Table of density and mean nearest-neighbour distance for crystals of space group F-43m

For 17 crystals of space group F-43m, the density and mean nearest-neighbour distance were calculated at the TPSS level using VASP. The results are collected in the following table. The mean atomic mass follows from the formula alone and is not computed.

```
crystal,mean atomic mass (u),density (g/cm³),mean nearest-neighbour distance (Å)
KGaIn2,84.6,5.28,3.2584
Li2AuSn,82.4,7.94,2.8182
ZrTiIrMo,106.8,10.81,2.7730
MgGaAgPt,99.2,10.14,2.7637
TiTaIrMo,129.2,13.69,2.7306
TiIrWMo,130.0,14.22,2.7014
LiGaAgPt,94.9,10.42,2.6986
TiVIrMo,96.7,11.15,2.6553
ZrHfCo4,84.2,10.60,2.5429
BaSrHfSnO6,61.8,7.25,2.2388
BaSrHfTiO6,54.7,6.80,2.1686
BaCaZrTiO6,41.2,5.13,2.1616
KCaNbWO6,45.2,5.85,2.1460
CaZrTiPbO6,48.2,6.14,2.1447
SrCaZrTiO6,36.3,4.63,2.1439
KNbCdWO6,52.4,6.80,2.1412
ZnGa4CdO8,41.8,6.20,2.0175
```

As a rule, though not without exception, a crystal with a larger mean nearest-neighbour distance also has a higher mean atomic mass. An exception: KGaIn2 has a larger mean nearest-neighbour distance than TiIrWMo (3.2584 Å and 2.7014 Å), but the mean atomic mass of KGaIn2, 84.6 u, is lower than that of TiIrWMo, 130.0 u. The mean nearest-neighbour distance is largest for KGaIn2 and smallest for ZnGa4CdO8, at 3.2584 Å and 2.0175 Å respectively.